# Effective electron mass, band gap and effective hole mass of crystals of three elements

This table gathers calculated effective electron mass, band gap and effective hole mass for 10 crystals of three elements. The calculations were done in GPAW 26.7.0 with GLLB-SC. We took the crystal structures as relaxed beforehand with PBE. We list the mean atomic mass for reference. It is worked out from the formula, not from the calculations.

```
crystal,structure,electron mass (mₑ),mean atomic mass (u),band gap (eV),hole mass (mₑ)
AlBiO3,R3m,0.4,57,5.011,1.74
PbBrCl,Cmmm,0.4,108,4.559,1.16
K6ZnTe4,P6_3mc,0.4,74,3.780,1.13
Zr3Ge3N8,C2,0.6,43,3.388,1.15
Hf3Si3N8,R-3m,0.6,52,3.099,0.74
MgSiAs2,Pna2_1,0.4,51,2.480,0.34
ZnIn2Se4,I-42m,0.1,87,1.763,0.33
ZnSiN2,R3m,0.3,30,1.728,0.86
BiSbSe3,Cc,0.3,114,1.490,0.73
Si7GeSn2,Cm,0.3,51,0.617,0.18
```

AlBiO3 has the largest effective hole mass here, 1.74 mₑ, while Si7GeSn2 has the smallest effective hole mass, 0.18 mₑ. On the whole, the band gap goes up with the effective hole mass: where the effective hole mass is larger, the band gap tends to be larger too. The tendency does not hold everywhere. Compare ZnSiN2 and MgSiAs2: the effective hole mass is 0.86 mₑ for ZnSiN2 and 0.34 mₑ for MgSiAs2, while the band gap is 1.728 eV for ZnSiN2 and 2.480 eV for MgSiAs2, so the band gap of ZnSiN2 is smaller. The tendency does not hold for BiSbSe3 and ZnIn2Se4 either. The effective hole mass is larger for BiSbSe3 (0.73 mₑ) than for ZnIn2Se4 (0.33 mₑ), but the band gap of BiSbSe3 is smaller, 1.490 eV as opposed to 1.763 eV. Taking only the 4 crystals that contain silicon, we get a mean effective hole mass of 0.53 mₑ. The other crystals give 1.04 mₑ.